Crystals of three elements: calculated densities of states near the Fermi level

Calculations with PBEsol in FLEUR supplied the densities of states near the Fermi level shown here for 14 crystals of three elements. All crystal structures had been relaxed with r2SCAN before these calculations. Unlike the other columns, the mean atomic mass comes directly from the formula, not from calculation.

| crystal | structure | mean atomic mass (u) | DOS within 0.2 eV of the Fermi level (states/eV per atom) |
|---|---|---|---|
| BaRh2As2 | I4/mmm | 98.60 | 0.69 |
| Hf4C3O | Cmmm | 95.75 | 0.22 |
| SrCuSb | P6_3/mmc | 90.98 | 0.09 |
| BaPd2P2 | P4/mmm | 82.42 | 0.30 |
| Al2Ru3Mo3 | R32 | 80.63 | 0.81 |
| TiTaCu6 | Pmm2 | 76.26 | 0.48 |
| TaNi2Si2 | I4/mmm | 70.90 | 0.50 |
| Zr2HfN3 | P-3m1 | 67.16 | 0.31 |
| ZrCu2Si2 | I4/mmm | 54.90 | 0.26 |
| Na6CdSn2 | C2/m | 54.20 | 0.15 |
| Nb2CN | Pmmn | 52.96 | 0.41 |
| Al4Ni3Pd | P4/mmm | 48.80 | 0.39 |
| VMoN2 | P3m1 | 43.73 | 0.42 |
| Zr2NbO6 | P-3m1 | 41.26 | 0.74 |

Here, mean atomic mass and density of states near the Fermi level show no consistent connection. Al2Ru3Mo3 has the highest density of states near the Fermi level in the table, at 0.81 states/eV per atom, and SrCuSb the lowest, at 0.09 states/eV per atom.